Crystals of three elements: calculated bulk modulus and basal-plane thermal expansion coefficient at 300 K

The table below collects the calculated bulk modulus and basal-plane thermal expansion coefficient at 300 K of 10 crystals of three elements, obtained with PBEsol in VASP 6.6.1.

| crystal | structure | bulk modulus (GPa) | basal-plane thermal expansion coefficient at 300 K (×10⁻⁶/K) |
|---|---|---|---|
| AlInF6 | R-3 | 27.01 | 35.06 |
| AlGaF6 | R-3 | 39.35 | 29.60 |
| CaMgO2 | R-3m | 132.49 | 12.39 |
| InB2N3 | P3m1 | 229.86 | 10.60 |
| TiCrC2 | R-3m | 309.27 | 9.82 |
| Zn2TeSe | R3m | 56.53 | 9.04 |
| Sc2GaN3 | P-3m1 | 216.63 | 8.76 |
| Sc2InN3 | P-3m1 | 202.15 | 8.51 |
| HfTa3C4 | P4/mmm | 322.31 | 5.82 |
| TaV2N3 | R32 | 355.37 | 4.86 |

The basal-plane thermal expansion coefficient at 300 K ranges from 4.86 ×10⁻⁶/K for TaV2N3 to 35.06 ×10⁻⁶/K for AlInF6. As a rule, the basal-plane thermal expansion coefficient at 300 K tends to be smaller where the bulk modulus is higher. An exception appears with TiCrC2 and Sc2InN3. Although TiCrC2 has the higher bulk modulus (309.27 GPa against 202.15 GPa), its basal-plane thermal expansion coefficient at 300 K of 9.82 ×10⁻⁶/K is larger than the 8.51 ×10⁻⁶/K of Sc2InN3. A further exception is found for InB2N3 and Zn2TeSe. InB2N3 has the higher bulk modulus (229.86 GPa against 56.53 GPa), yet its basal-plane thermal expansion coefficient at 300 K of 10.60 ×10⁻⁶/K is larger than the 9.04 ×10⁻⁶/K of Zn2TeSe.